Calculated Young's modulus and volume per atom across crystals of space group Amm2

Below are calculated Young's modulus and volume per atom for 13 crystals of space group Amm2. The calculations used SevenNet-l3i5 and ran in SevenNet 0.13.0.

| crystal | Young's modulus (GPa) | volume per atom (Å³) |
|---|---|---|
| Fe2WB3 | 276.51 | 8.93 |
| Mg2CrMoO8 | 85.86 | 13.31 |
| RuWO5 | 177.41 | 13.53 |
| Ta2NbCo3SiGe2 | 184.31 | 14.01 |
| Ni4CuAuSn2 | 84.02 | 14.23 |
| TaWSi3Ge | 240.34 | 14.60 |
| BaSrRu2O6 | 161.35 | 13.12 |
| TaNbB2 | 362.63 | 11.47 |
| HfTi2NbSi8 | 182.27 | 15.04 |
| ScTaPb2O6 | 109.08 | 14.22 |
| Cr3Fe3Sn2 | 121.25 | 13.73 |
| HfTiNbVSi8 | 161.99 | 14.78 |
| TaNb2Co3SiGe2 | 185.57 | 14.05 |

At the top for volume per atom stands HfTi2NbSi8, with 15.04 Å³. At the bottom stands Fe2WB3, with 8.93 Å³. The Young's modulus and the volume per atom show no clear link in this table. On average, the volume per atom is 14.50 Å³ for the 5 crystals that contain silicon, and 12.82 Å³ for the others.